Calculated values of change in volume per atom and distance to the site's neighbours are given below for 16 point defects in crystals that contain niobium. All were obtained with PBEsol using VASP.

<table>
<tr><th>crystal</th><th>crystal structure</th><th>defect</th><th>change in volume (%)</th><th>mean distance to neighbours (Å)</th></tr>
<tr><td>NbAlNi2</td><td>Heusler</td><td>Mn-doped, cell of 32 atoms</td><td>−0.98</td><td>2.57</td></tr>
<tr><td>TaNbO5</td><td>Pm</td><td>Mo-doped, cell of 28 atoms</td><td>−0.79</td><td>1.94</td></tr>
<tr><td>YNbO4</td><td>C2/c</td><td>Ti-doped, cell of 24 atoms</td><td>−0.70</td><td>1.87</td></tr>
<tr><td>NbSi3C4</td><td>P3m1</td><td>P-doped, cell of 32 atoms</td><td>−0.62</td><td>1.82</td></tr>
<tr><td>Nb3Al2Mo3</td><td>Pmm2</td><td>25% Ge</td><td>−0.43</td><td>2.81</td></tr>
<tr><td>Ti2NbAl9</td><td>C2/m</td><td>Ge-doped, cell of 36 atoms</td><td>−0.29</td><td>2.82</td></tr>
<tr><td>Nb3Al5</td><td>Pmmm</td><td>Ga-doped, cell of 32 atoms</td><td>−0.14</td><td>2.86</td></tr>
<tr><td>NbSi2</td><td>P6_222</td><td>16.7% Ta</td><td>−0.07</td><td>2.69</td></tr>
<tr><td>NbSiC2</td><td>P6_3mc</td><td>8.33% Ta</td><td>0.02</td><td>2.07</td></tr>
<tr><td>Zr2Hf5NbN8</td><td>Pm</td><td>6.25% O</td><td>0.06</td><td>2.33</td></tr>
<tr><td>NbSF2</td><td>P4/mmm</td><td>25% Ta</td><td>0.07</td><td>2.00</td></tr>
<tr><td>Ta2Nb3VN6</td><td>P3m1</td><td>5.56% O</td><td>0.12</td><td>2.19</td></tr>
<tr><td>NbP</td><td>I4_1md</td><td>Se-doped, cell of 36 atoms</td><td>0.64</td><td>2.57</td></tr>
<tr><td>Ta3Nb2C5</td><td>R-3m</td><td>16.7% Hf</td><td>0.66</td><td>2.25</td></tr>
<tr><td>Li5NbO5</td><td>C2/m</td><td>Zn-doped, cell of 33 atoms</td><td>1.72</td><td>2.10</td></tr>
<tr><td>HfNbO4</td><td>P-4m2</td><td>La-doped, cell of 24 atoms</td><td>9.59</td><td>2.45</td></tr>
</table>

Within this set of crystals, the distance to the site's neighbours shows no evident dependence on the change in volume per atom. For the 4 crystals that contain aluminium, the distance to the site's neighbours averages 2.76 Å, whereas the remaining crystals average 2.19 Å. Of all entries, the distance to the site's neighbours is largest for Ga-doped Nb3Al5 (2.86 Å) and smallest for P-doped NbSi3C4 (1.82 Å).